The table below lists the substitution energy and maximum gap near the Fermi level of 16 calcium-doped crystals, calculated with PBE in GPAW.

```
crystal,crystal structure,defect,substitution energy (eV),max. gap near the Fermi level (eV)
BaSrF4,R-3m,"Ca-doped, cell of 24 atoms",0.335,6.39
KZnP,P6_3/mmc,"Ca-doped, −1% biaxial strain in the (0001) plane, cell of 24 atoms",0.173,0.64
Sr3CdF8,Pm-3m,"Ca-doped, cell of 48 atoms",-5.312,5.04
BaNa2Si4,Ima2,"Ca-doped, cell of 28 atoms",-0.120,0.58
SrZrAg2Te4,Cmm2,"Ca-doped, cell of 32 atoms",-2.192,0.80
BaPbSeS,R3m,"Ca-doped, cell of 28 atoms",0.058,1.68
KBa2AsBr2,P-6m2,"Ca-doped, cell of 24 atoms",0.357,1.09
Na3WN3,Cc,"Ca-doped, cell of 28 atoms",-0.997,1.53
Sr2HfO4,Pbam,"Ca-doped, cell of 28 atoms",-0.260,3.52
NaNO3,R-3c,"Ca-doped, cell of 40 atoms",-1.169,2.92
KYC4,C2/m,"Ca-doped, cell of 36 atoms",2.775,2.33
K2PH4N,Pm,"Ca-doped, cell of 32 atoms",-0.171,1.95
NaLiC2,Imm2,"Ca-doped, cell of 32 atoms",0.538,2.99
Li2BrCl,P4/mmm,"Ca-doped, cell of 32 atoms",1.664,4.99
LaYS3,P3m1,"Ca-doped, cell of 30 atoms",1.991,2.22
YAgF4,R-3m,"Ca-doped, cell of 24 atoms",3.114,2.66
```

A trend linking the maximum gap near the Fermi level to the substitution energy cannot be discerned among these values. A mean maximum gap near the Fermi level of 4.70 eV is found for the 3 crystals that contain fluorine, against 2.10 eV for all others in the table.

The substitution energy of Ca-doped Sr3CdF8 is -5.312 eV, that of Ca-doped Li2BrCl is 1.664 eV, even though their maximum gap near the Fermi level is nearly identical (5.04 eV and 4.99 eV). The largest maximum gap near the Fermi level belongs to Ca-doped BaSrF4 (6.39 eV), the smallest to Ca-doped BaNa2Si4 (0.58 eV). Only neutral defects are treated, and the energies assume exchange of atoms with the pure elements.